Calculated electron affinity and minimum direct gap: films that contain lithium

The table below collects the electron affinity and minimum direct gap for 16 films that contain lithium, computed with PBEsol in VASP 6.6.1. These calculations start from structures relaxed earlier with another method, namely PBE.

```
crystal	crystal structure	film	electron affinity (eV)	minimum direct gap (eV)
LiGaSe2(11-20)	R3m	16.2 Å	4.867	0.621
LiBC5(010)	Amm2	7.6 Å	4.736	1.588
LiP5(100)	Pna2_1	5.3 Å	3.930	0.727
LiScS2(11-20)	R-3m	5.5 Å	3.907	1.005
Li3PSe2S2(110)	Fmm2	14.4 Å	3.867	2.101
NaLiAl2S4(11-20)	P3m1	9.6 Å	3.542	2.257
LiNbO3(11-20)	R3c	5.2 Å	3.503	3.383
Li4SiGeS6(010)	Cm	5.9 Å	3.375	2.470
LiTaO3(11-20)	R3c	10.4 Å	3.305	3.390
Li3Sb(110)	Fm-3m	4.6 Å	2.935	0.595
Li3Bi(10-11)	P6_3/mmc	11.2 Å	2.697	0.583
Li2PdO2(010)	Immm	3.8 Å	2.646	1.560
LiSiNO(100)	Pca2_1	5.2 Å	2.462	3.426
BaLiBi(10-10)	P-62m	14.5 Å	2.221	0.445
Li6TeO6(10-11)	R-3	5.0 Å	2.053	2.677
Li5I3Cl2(110)	–	11 Å, Cl at the surface	1.811	2.962
```

If we look down the minimum direct gap column, LiSiNO(100) has the largest minimum direct gap, 3.426 eV, while BaLiBi(10-10) has the smallest minimum direct gap, 0.445 eV. There is no obvious connection in this table between the electron affinity of a crystal and its minimum direct gap. If we take just the 5 crystals that contain oxygen, their minimum direct gap averages 2.887 eV, against 1.396 eV for the other crystals.